# Crystals of space group Pmmn that contain antimony: lattice parameter b, density and lattice parameter a

This memo reports lattice parameter b, density and lattice parameter a for 6 crystals of space group Pmmn that contain antimony. All values come from PET-OMAD-S calculations in UPET.

```
crystal   b (Å)  density (g/cm³)  a (Å)
CdSnSbCl   4.23              6.2  4.071
Ag3Sb      5.96              9.9  4.781
InSb       6.01              7.4  5.541
CdSnSbI    4.27              6.8  4.184
Ni3Sb      5.24             10.0  4.218
CdSnSbBr   4.26              6.6  4.110
```

InSb tops the table in lattice parameter a with 5.541 Å. CdSnSbCl sits at the bottom with 4.071 Å. The order by lattice parameter a repeats the order by lattice parameter b exactly. The mean lattice parameter a is 4.122 Å over the 3 crystals that contain cadmium and 4.847 Å over the others.